### Density of states near the Fermi level and density of crystals that contain tungsten from calculation

This table holds calculated values, not measured ones: the density of states near the Fermi level and density of 15 crystals that contain tungsten, obtained with r2SCAN+SOC in the unnamed code. The mean atomic mass is given by the formula and does not depend on the calculations. Calculations of this kind do not show whether all of these crystals can be made, and some of them exist only on paper.

| crystal | DOS within 0.2 eV of the Fermi level (states/eV per atom) | mean atomic mass (u) | density (g/cm³) |
|---|---|---|---|
| TiAl6W (P4/mmm) | 0.3 | 49.2 | 5.4 |
| TiWSi2Ge2 (F222) | 0.3 | 72.2 | 8.2 |
| PtRu2W (Heusler) | 1.0 | 145.3 | 16.4 |
| Ti2AlW (P4_2/mmc) | 1.3 | 76.6 | 8.0 |
| AlWN2 (P3m1) | 0.6 | 59.7 | 9.0 |
| Ti3Zn2W (P4/mmm) | 0.8 | 76.4 | 8.1 |
| V3Al2WC2 (P3m1) | 0.5 | 51.8 | 7.1 |
| TiAlWC (P-3m1) | 0.3 | 67.7 | 8.4 |
| NbAl6W (P4/mmm) | 0.4 | 54.8 | 5.9 |
| WB3 (R-3m) | 0.1 | 54.1 | 9.8 |
| RuW (Cmmm) | 0.4 | 142.5 | 16.0 |
| Ta4W (I4/m) | 1.0 | 181.5 | 17.1 |
| Hf2TaWN2 (P4mm) | 0.8 | 125.0 | 14.5 |
| TaAl6W (P4/mmm) | 0.4 | 65.8 | 7.2 |
| W3N (P6_322) | 0.5 | 141.4 | 17.8 |

I find the highest density for W3N, 17.8 g/cm³, and the lowest for TiAl6W, 5.4 g/cm³. Crystals with a higher density mostly have a higher mean atomic mass as well. The tendency does not hold for WB3 and Ti2AlW. The density of WB3 is 9.8 g/cm³ and that of Ti2AlW is 8.0 g/cm³, but the mean atomic mass of WB3, 54.1 u, is lower than the 76.6 u of Ti2AlW. Compared with WB3, Ti2AlW has the heavier atoms and still the lower density, because its volume per atom of 15.942 Å³ exceeds the 9.134 Å³ of WB3. A further exception is AlWN2. Its density is higher than that of Ti3Zn2W (9.0 g/cm³ against 8.1 g/cm³), yet its mean atomic mass is lower (59.7 u against 76.4 u). I find Ti3Zn2W less dense than AlWN2 even though its atoms are heavier. Each atom occupies 15.621 Å³, against 11.063 Å³ in AlWN2, and this outweighs the extra mass. If I take the 7 crystals that contain aluminium, their densities average 7.3 g/cm³. For the rest of the table the average is 13.5 g/cm³.